Crystals that contain cobalt: minimum optical phonon frequency, volume per atom and maximum zone-centre phonon frequency without LO shift

The table holds minimum optical phonon frequency, volume per atom and maximum zone-centre phonon frequency without LO shift for 10 crystals that contain cobalt. The values come from AM05 calculations run in SIESTA 5.4.2. No calculation lies behind the mean atomic mass. The formula fixes it.

```
crystal	structure	min. optical phonon at Γ (cm⁻¹)	volume per atom (Å³)	max. phonon at Γ, no LO shift (cm⁻¹)	mean atomic mass (u)
CoAsO3	P4mm	-264.81	10.424	683.8	36.4
CoSbO3	P4mm	-158.69	11.058	623.0	45.7
CoSi	P2_13	215.03	10.528	454.6	43.5
VCoSi	half-Heusler	313.30	12.886	382.1	46.0
AlGaCo2	P4/mmm	195.51	11.412	376.0	53.6
Al2CoNi	Heusler	195.53	11.563	366.8	42.9
TaAlCo2	P4/mmm	144.26	12.475	357.5	81.4
CoSi2	fluorite	352.37	12.524	354.5	38.4
NbCo3	Cu3Au type	197.23	11.553	276.4	67.4
CoBi	NiAs type	111.18	18.302	239.3	134.0
```

Maximum zone-centre phonon frequency without LO shift and volume per atom tend to move in opposite directions in this table. An exception: VCoSi, with maximum zone-centre phonon frequency without LO shift 382.1 cm⁻¹, has a volume per atom of 12.886 Å³, while NbCo3, with maximum zone-centre phonon frequency without LO shift 276.4 cm⁻¹, has 11.553 Å³. So VCoSi has the higher maximum zone-centre phonon frequency without LO shift, but its volume per atom is larger. Maximum zone-centre phonon frequency without LO shift ranges from 239.3 cm⁻¹ for CoBi to 683.8 cm⁻¹ for CoAsO3. In the table, a negative phonon frequency stands for an imaginary one, and any imaginary frequency means the structure is unstable as given.